The electron affinity and minimum direct gap of films that contain phosphorus

For 8 films that contain phosphorus, the electron affinity and minimum direct gap were calculated with PBEsol in VASP, and the results are collected in the following table.

```
crystal        crystal structure                    film  electron affinity (eV)  minimum direct gap (eV)
Al2PN(11-20)                 R3m                   3.5 Å                    3.26                     2.81
AlGa4P5(100)               I-4m2                   7.7 Å                    4.29                     1.69
Sb4AsPS4(010)                 Cm                   3.9 Å                    4.06                     1.35
ScAlP2(11-20)               P3m1                   6.0 Å                    3.83                     1.12
BaLi4P2(110)            I4_1/amd                   6.6 Å                    2.18                     1.07
Ba2PCl(11-20)               R-3m                   6.9 Å                    2.33                     0.61
SrCaPBr(110)                   –  9 Å, Ca at the surface                    2.80                     0.53
Al5As3P2(100)               Imm2                   5.9 Å                    5.19                     0.48
```

No clear relation between the minimum direct gap and the electron affinity can be discerned in this table.